Calculations with PBEsol, run in the unnamed plane-wave code, provide the band gap and surface energy of the 8 films that contain lead below.

| crystal | crystal structure | film | band gap (eV) | surface energy (J/m²) |
|---|---|---|---|---|
| Pb4TeSe2S(110) | P4mm | 12.3 Å | 0.714 | 0.189 |
| ThPb(11-20) | R-3m | 8.7 Å | 0.000 | 1.048 |
| CaPbH4(100) | Pmn2_1 | 5.4 Å | 0.878 | 0.507 |
| PbSe(110) | rock salt | 17.5 Å | 0.627 | 0.421 |
| Ti4HgPbC2(11-20) | P-6m2 | 4.7 Å | 0.000 | 2.149 |
| CdPbSeS(11-20) | R3m | 10.4 Å | 1.532 | 0.288 |
| SiSn2Pb(010) | P2_1/m | 8.9 Å | 0.000 | 0.572 |
| Sn4Pb(100) | I-4m2 | 4.7 Å | 0.000 | 0.423 |

No crystal here exceeds Ti4HgPbC2(11-20) in surface energy (2.149 J/m²), and none falls below Pb4TeSe2S(110) (0.189 J/m²). The table shows a tendency for the surface energy to be lower when the band gap is larger. One exception involves CaPbH4(100) and PbSe(110). The band gap of CaPbH4(100) (0.878 eV) exceeds that of PbSe(110) (0.627 eV), while its surface energy (0.507 J/m²) is higher than that of PbSe(110) (0.421 J/m²). The 3 crystals that contain selenium have a mean surface energy of 0.299 J/m², the others a mean of 0.940 J/m².